The table lists formation energy and volume per atom for 10 crystals of space group P4_2/mmc, calculated with MACE-MPA-0 in MACE 0.3.16. Calculations of this kind leave open whether all these crystals can be made. Some of them exist only on paper.

```
crystal     formation energy (eV/atom)  volume per atom (Å³)
CsRbHgPdI6                     −0.9070                  45.6
LiAg2Sn                        −0.1477                  18.8
W3Mo                            0.1295                  16.2
BaSrZrHfO6                     −3.4418                  14.8
LiZn                           −0.1812                  14.7
BaZrNbPbO6                     −2.7226                  14.7
HfCoNiSi2                      −0.7595                  13.6
PdO                            −0.5756                  13.0
VMn2Al                         −0.3187                  12.4
ZnO                            −1.2826                  12.3
```

Of all entries, W3Mo has the highest formation energy (0.1295 eV/atom) and BaSrZrHfO6 the lowest (−3.4418 eV/atom). Volume per atom and formation energy are not clearly related in these data.